The table below covers 8 crystals of space group P4mm. Its columns give the volume per atom, formation energy, band gap and density of states near the Fermi level. None of these values was measured. They come from optB88-vdW calculations in CP2K.

```
crystal    volume per atom (Å³)  formation energy (eV/atom)  band gap (eV)  DOS within 0.2 eV of the Fermi level (states/eV per atom)
Cd4TeSeS2                 25.27                     -0.5470          0.000                                                       0.13
Cd4TeSe2S                 25.11                     -0.4755          0.000                                                       0.17
YHfCu2Si4                 16.87                     -0.3750          0.000                                                       0.44
YNbCu2Si4                 16.26                     -0.3149          0.000                                                       0.31
ZnGeS2                    21.80                     -0.3124          0.000                                                       0.14
YTaCu2Si4                 16.21                     -0.2751          0.000                                                       0.29
YVCu2Si4                  15.56                     -0.2241          0.000                                                       0.40
IrRuSiGe                  14.15                     -0.1259          0.000                                                       0.53
```

In most cases a higher formation energy goes with a smaller volume per atom. The tendency does not always hold. For ZnGeS2 the formation energy is -0.3124 eV/atom, for YHfCu2Si4 it is -0.3750 eV/atom. The volume per atom of ZnGeS2 is 21.80 Å³, which is larger than the 16.87 Å³ of YHfCu2Si4. Cd4TeSeS2 has the largest volume per atom in the table, at 25.27 Å³. IrRuSiGe has the smallest volume per atom, at 14.15 Å³. Going down a group gives the series YVCu2Si4 15.56 Å³, YNbCu2Si4 16.26 Å³, YTaCu2Si4 16.21 Å³. The volume per atom changes direction along the way.